## Calculated volume per atom and Fermi velocity of crystals of the ReO3 type

The following table contains calculated volume per atom and Fermi velocity for 11 crystals of the ReO3 type. The calculations used PBEsol as implemented in VASP.

```
crystal  volume per atom (Å³)  mean Fermi velocity (×10⁵ m/s)
ReO3                   13.370                           8.620
TcO3                   12.868                           7.742
WSe3                   29.213                           5.986
MoSe3                  29.181                           5.739
MoS3                   24.838                           5.521
CoCl3                  23.551                           2.297
CoBr3                  28.764                           2.234
CoF3                   13.094                           2.095
MoO3                   13.611                           1.992
CoH3                    7.429                           1.868
Na3N                   26.041                           1.274
```

The values show no systematic dependence of the volume per atom on the Fermi velocity. The 3 crystals that contain oxygen have a mean volume per atom of 13.283 Å³, the others a mean of 22.764 Å³.

The series MoO3 13.611 Å³, MoS3 24.838 Å³, MoSe3 29.181 Å³ replaces one element by heavier members of its group, and the volume per atom grows at each step. The volume per atom is largest for WSe3, at 29.213 Å³, and smallest for CoH3, at 7.429 Å³.